For 7 crystals of space group P3m1 I calculated the volumes per atom with PBE, running the calculations in VASP. The results are in the table that follows. I did not calculate the mean atomic mass. It comes directly from the chemical formula.

```
crystal	volume per atom (Å³)	mean atomic mass (u)
InAuSb2	32.798	138.83
InAgAuSn	23.491	134.59
Al4Ga2Sb4AsP	27.341	70.03
MoSiC2	11.662	37.01
Sc2InBN4	13.070	33.95
Sc2GaN3	13.636	33.61
B3AsPN	10.617	25.39
```

- Crystals with a higher mean atomic mass mostly have a larger volume per atom as well.
- Compare MoSiC2 with Sc2GaN3. Although MoSiC2 has the higher mean atomic mass, 37.01 u against 33.61 u, its volume per atom of 11.662 Å³ is smaller than that of Sc2GaN3, 13.636 Å³.
- The 3 crystals that contain nitrogen have a mean volume per atom of 12.441 Å³, the others one of 23.823 Å³.
- The volume per atom ranges from 10.617 Å³ for B3AsPN to 32.798 Å³ for InAuSb2.

Volumes calculated with PBE are usually a little larger than measured ones, which makes the densities slightly too low.